PBEsol calculations performed in the unnamed code provide the minimum direct gap and effective electron mass of the 15 crystals of space group Cm collected here.

```
crystal,minimum direct gap (eV),electron mass (mₑ)
Zn3HgSe4,0.461,0.1
AlGa5As3P3,1.036,0.1
CaMg2ZnCd2Se6,1.453,0.1
MgZn6CdO8,0.766,0.1
Mg3HgTeS3,0.974,0.2
CaMg3Se4,2.396,0.2
Al3GaO6,4.072,0.3
Ca5CdO6,2.428,0.4
Sc3Al2InN6,1.182,0.5
Sc2AlIn2N5,1.882,0.6
Sc2AlGaO6,2.874,0.6
Zn3SnO4,1.499,0.6
La5YO9,3.888,1.3
CuCNO,2.668,1.4
YScO3,3.795,2.2
```

Effective electron mass and minimum direct gap are positively correlated in this set: crystals whose effective electron mass is larger mostly have a larger minimum direct gap. One exception concerns Sc2AlIn2N5 and Al3GaO6. The effective electron mass is larger for Sc2AlIn2N5 (0.6 mₑ) than for Al3GaO6 (0.3 mₑ), whereas the minimum direct gap is smaller for Sc2AlIn2N5 (1.882 eV) than for Al3GaO6 (4.072 eV). Likewise, Sc3Al2InN6 combines a larger effective electron mass than CaMg3Se4 (0.5 mₑ versus 0.2 mₑ) with a smaller minimum direct gap (1.182 eV versus 2.396 eV).